**Calculated volume per atom and formation energy of crystals that contain silicon**

Here we report calculated volume per atom and formation energy for 9 crystals that contain silicon. All values come from PBE calculations run in Quantum ESPRESSO 7.5.

```
crystal     structure  volume per atom (Å³)  formation energy (eV/atom)
MgZn3Si4N8       R-3m                   8.7                      −0.459
CaZrSi2Sb2       Imm2                  24.2                      −0.177
Si3GeSn2N8         Pm                  12.8                      −0.345
NbWMoSi6         I4mm                  14.0                      −0.431
Si3P4           I-43d                  18.9                       0.039
SiSn        CsCl type                  21.5                       0.485
TiSi2            Fddd                  14.2                      −0.557
Si2GeN4            Pm                  11.3                      −0.714
Si2GeSnO8        Pmmm                   9.6                      −1.930
```

Looking at the formation energy, the largest value belongs to SiSn (0.485 eV/atom) and the smallest to Si2GeSnO8 (−1.930 eV/atom). The volume per atom and the formation energy largely go together in this set: a larger volume per atom usually comes with a higher formation energy. One departure concerns TiSi2 and Si3GeSn2N8. With 14.2 Å³, TiSi2 has a larger volume per atom than Si3GeSn2N8 with 12.8 Å³, but its formation energy is lower: −0.557 eV/atom compared with −0.345 eV/atom. A second exception is Si2GeN4, which has a larger volume per atom than MgZn3Si4N8 (11.3 Å³ against 8.7 Å³), yet its formation energy is lower than that of MgZn3Si4N8 (−0.714 eV/atom against −0.459 eV/atom).

Calculations with PBE usually give slightly larger volumes than measurements, so the densities come out slightly too low.